Here is what I got for 16 crystals of space group P3m1 that contain selenium. The table lists their c-axis lattice thermal conductivity at 300 K and formation energy, all calculated with r2SCAN in the unnamed code.

| crystal | c-axis lattice thermal conductivity at 300 K (W/(m K)) | formation energy (eV/atom) |
|---|---|---|
| Cd3HgTe2Se2 | 1 | -0.55 |
| Zn2Cd2Te3Se | 2 | -0.57 |
| Cd6Te3Se2S | 3 | -0.64 |
| Cd4Te2SeS | 3 | -0.65 |
| MgCd5Te4Se2 | 3 | -0.70 |
| Zn3CdTe2Se2 | 4 | -0.63 |
| MgCd2Se3 | 4 | -0.99 |
| MgCd3Te2Se2 | 4 | -0.77 |
| ZnCd3Se4 | 5 | -0.76 |
| Mg2ZnCdSe4 | 5 | -1.12 |
| Cd6SeS5 | 6 | -0.81 |
| Zn5CdSe2S4 | 7 | -0.90 |
| Zn3CdSe2S2 | 7 | -0.87 |
| Zn3CdSeS3 | 8 | -0.89 |
| MgZn5Se2S4 | 9 | -1.04 |
| Zn6SeS5 | 15 | -0.96 |

Cd3HgTe2Se2 has the highest formation energy in the table at -0.55 eV/atom, and Mg2ZnCdSe4 has the lowest formation energy at -1.12 eV/atom. The formation energy and the c-axis lattice thermal conductivity at 300 K run against each other fairly well: a higher formation energy mostly means a lower c-axis lattice thermal conductivity at 300 K, with some exceptions. It doesn't hold for every pair. For Zn3CdSeS3 I get a formation energy of -0.89 eV/atom and a c-axis lattice thermal conductivity at 300 K of 8 W/(m K), for Mg2ZnCdSe4 a formation energy of -1.12 eV/atom and a c-axis lattice thermal conductivity at 300 K of 5 W/(m K), so Zn3CdSeS3 has the higher formation energy but its c-axis lattice thermal conductivity at 300 K is higher. The 7 crystals that contain tellurium have a mean formation energy of -0.64 eV/atom, the others one of -0.93 eV/atom.

These results don't settle whether each crystal can be made, and some of them are purely hypothetical.